# Calculated surface energy, work function and mean nearest-neighbour distance of films with (001) faces

For this exercise, the surface energy, work function and mean nearest-neighbour distance of 10 films with (001) faces were calculated with PBEsol, using Quantum ESPRESSO, and collected in the table below.

| crystal | crystal structure | film | surface energy (J/m²) | work function (eV) | mean nearest-neighbour distance (Å) |
|---|---|---|---|---|---|
| Ta(001) | bcc | 11.5 Å | 2.809 | 3.9 | 2.785 |
| V(001) | bcc | 10.4 Å | 2.732 | 3.9 | 2.509 |
| CrMoSi2(001) | P2_1 | 9.4 Å | 2.502 | 4.2 | 2.400 |
| Ti(001) | fcc | 6.2 Å | 1.811 | 4.1 | 2.766 |
| NiGe(001) | Pnma | 5.7 Å | 1.588 | 4.4 | 2.317 |
| HfSn(001) | P2_13 | 5.6 Å | 1.223 | 4.0 | 2.889 |
| Si(001) | I4_1/amd | 4.6 Å | 1.064 | 4.0 | 2.409 |
| Y(001) | fcc | 12.4 Å | 1.062 | 2.8 | 3.433 |
| CrF2(001) | P2_1/c | 7.1 Å | 0.890 | 4.5 | 1.965 |
| ScSe(001) | rock salt | 21.6 Å | 0.435 | 3.2 | 2.658 |

In this set, the work function ranged from 2.8 eV for Y(001) to 4.5 eV for CrF2(001). The table showed a tendency for the mean nearest-neighbour distance to be smaller in crystals whose work function was larger. This did not hold for HfSn(001) and ScSe(001). Although the work function was larger for HfSn(001) (4.0 eV) than for ScSe(001) (3.2 eV), the mean nearest-neighbour distance of HfSn(001) (2.889 Å) was larger than that of ScSe(001) (2.658 Å).